Below are the minimum optical phonon frequency, elastic constant C12, volume per atom and shear modulus for 13 crystals of three elements. I computed every value with SevenNet-l3i5 in SevenNet.

```
crystal,min. optical phonon at Γ (cm⁻¹),C12 (GPa),volume per atom (Å³),shear modulus (GPa)
PtRhRu2 (I4/mmm),104,254.73,14.46,90.42
CoRu2Sn (Heusler),114,212.36,14.66,36.47
Ti2MnRu (P4/mmm),137,141.73,14.16,31.53
Ta6AlSi (Pm-3),79,111.24,17.16,68.68
NbAl10W (P312),86,109.91,15.76,36.45
ZrSiO4 (F-43m),52,94.41,24.07,19.10
VNiAs (half-Heusler),141,93.95,14.98,22.78
HfGeO4 (F-43m),-40,82.04,25.62,17.73
LiAu3O2 (R-3m),-106,56.53,16.27,9.56
SrAlP (P4/nmm),52,40.88,26.64,20.50
CdSnP2 (P-4m2),62,22.57,26.26,25.08
MgSnBi2 (R3m),22,22.03,39.79,3.22
Na3NbS4 (P-43m),42,1.13,41.27,2.09
```

The shear modulus of PtRhRu2, 90.42 GPa, is the highest shear modulus here, while that of Na3NbS4, 2.09 GPa, is the lowest shear modulus. I see a tendency for the elastic constant C12 to be higher where the shear modulus is higher.

Compare CdSnP2 and ZrSiO4. The shear modulus of CdSnP2 is higher (25.08 GPa against 19.10 GPa), and still its elastic constant C12 is lower (22.57 GPa against 94.41 GPa). There is one more case of this kind. Although the shear modulus of SrAlP (20.50 GPa) is higher than that of HfGeO4 (17.73 GPa), the elastic constant C12 of SrAlP is lower, 40.88 GPa compared with 82.04 GPa for HfGeO4. The 3 crystals that contain ruthenium have a mean shear modulus of 52.81 GPa, the others one of 22.52 GPa. Reading the phonon table, keep in mind that I give imaginary frequencies with a minus sign. Each of these means the structure is not stable in the form I computed.